### Point defects in crystals that contain niobium: outward shift of the neighbours, defect formation energy and maximum shift of a host atom

We calculated the outward shift of the neighbours, defect formation energy and maximum shift of a host atom of 8 point defects in crystals that contain niobium with SevenNet-l3i5+D3(BJ), using SevenNet. The results are listed below.

```
crystal    crystal structure                                                                defect  mean outward shift of neighbours (Å)  defect formation energy (eV)  max. shift of a host atom (Å)
KNbO3                   Amm2                                           K vacancy, cell of 29 atoms                                   0.0                         4.688                          0.039
NaLiNb2O6                 R3                                          Na vacancy, cell of 39 atoms                                   0.1                         4.571                          0.081
Ta3NbN4                 Cmm2                                          Nb vacancy, cell of 31 atoms                                   0.1                         3.552                          0.092
TaNb2N3                  R32  Nb vacancy, −1% biaxial strain in the (0001) plane, cell of 23 atoms                                   0.1                         3.831                          0.088
K2TaNbO6              P4/mmm                                          Ta vacancy, cell of 39 atoms                                   0.1                        17.736                          0.162
NbAlPb2O6             P4/mmm                   O vacancy (next to 1 Al and 1 Nb), cell of 29 atoms                                   0.1                         4.665                          0.179
ScNbPb2O6               Amm2                                          Pb vacancy, cell of 29 atoms                                   0.3                         4.078                          0.499
Ta3NbO10                  Pm                            O vacancy (site 8 of 10), cell of 27 atoms                                   0.6                         5.884                          0.837
```

Compared pair by pair, the crystal whose maximum shift of a host atom is larger usually has the larger outward shift of the neighbours too. The maximum shift of a host atom is largest for the O vacancy in Ta3NbO10, at 0.837 Å, and smallest for the K vacancy in KNbO3, at 0.039 Å. Each defect is neutral, and its energy is taken relative to the pure elements, with which atoms are exchanged.